The following band gaps values were obtained from ABINIT calculations with G0W0@PBE. The set comprised 11 crystals that contain chlorine. All calculations used structures previously relaxed at the PBE level. The mean atomic mass was not a result of the calculations. It followed from the chemical formula.

| crystal | structure | band gap (eV) | mean atomic mass (u) |
|---|---|---|---|
| KCl | rock salt | 8.05 | 37.27 |
| La2BiClF2 | P4mm | 0.44 | 93.37 |
| TlClO4 | F-43m | 7.05 | 50.64 |
| NaCl | rock salt | 7.98 | 29.22 |
| LiCl | rock salt | 9.01 | 21.20 |
| RbCl | rock salt | 7.73 | 60.46 |
| NaLiCl2 | P4/mmm | 8.24 | 25.21 |
| SrCl2 | fluorite | 7.58 | 52.84 |
| Na2BrCl | P4/mmm | 7.14 | 40.33 |
| Na2CuBr2Cl | P3m1 | 2.73 | 50.80 |
| BaSrCl4 | P4/mmm | 7.38 | 61.12 |

In most cases, the crystals with the higher mean atomic mass showed the smaller band gap. RbCl and TlClO4 went against this trend. RbCl had the higher mean atomic mass of the two (60.46 u against 50.64 u), yet its band gap was larger: 7.73 eV against 7.05 eV. The tendency likewise did not hold for BaSrCl4 and Na2CuBr2Cl. The mean atomic mass of BaSrCl4 was higher at 61.12 u, compared with 50.80 u for Na2CuBr2Cl, while its band gap was larger, at 7.38 eV compared with 2.73 eV. TlClO4 (50.64 u) and Na2CuBr2Cl (50.80 u) were nearly equal in mean atomic mass. The band gap, however, was 7.05 eV for TlClO4 and 2.73 eV for Na2CuBr2Cl.